**Current results on band gap and elastic constant C44 for crystals that contain zinc**

This report covers 10 crystals that contain zinc. For each of them I calculated the band gap and elastic constant C44 with PBE in the unnamed plane-wave code, and the table gives the values.

| crystal | band gap (eV) | C44 (GPa) |
|---|---|---|
| HfZn2 (cubic Laves) | 0.000 | 58.6 |
| ZnGaCu2 (P4/mmm) | 0.000 | 54.2 |
| MgZnTe2 (P4/mmm) | 0.000 | 18.2 |
| ZnCu2Ag (Heusler) | 0.000 | 56.5 |
| ZnCuO2 (P-4m2) | 0.000 | 47.1 |
| ZnCd2Se2S (I-4m2) | 0.765 | 26.8 |
| ZnIn2Se4 (I-4) | 0.979 | 22.2 |
| Zn4AlInO7 (P6_3/mmc) | 1.226 | 45.6 |
| LiZnP (half-Heusler) | 1.336 | 54.5 |
| ZnSiP2 (I-42d) | 1.350 | 69.7 |

ZnGaCu2 and LiZnP have nearly the same elastic constant C44 (54.2 GPa and 54.5 GPa), yet their band gap differs clearly, at 0.000 eV against 1.336 eV. The values of band gap do not follow the elastic constant C44 in any obvious way. Among the crystals that contain copper, 3 in all, the band gap averages 0.000 eV, against 0.808 eV for the others.

The band gaps here come from PBE, which usually gives values smaller than measured ones.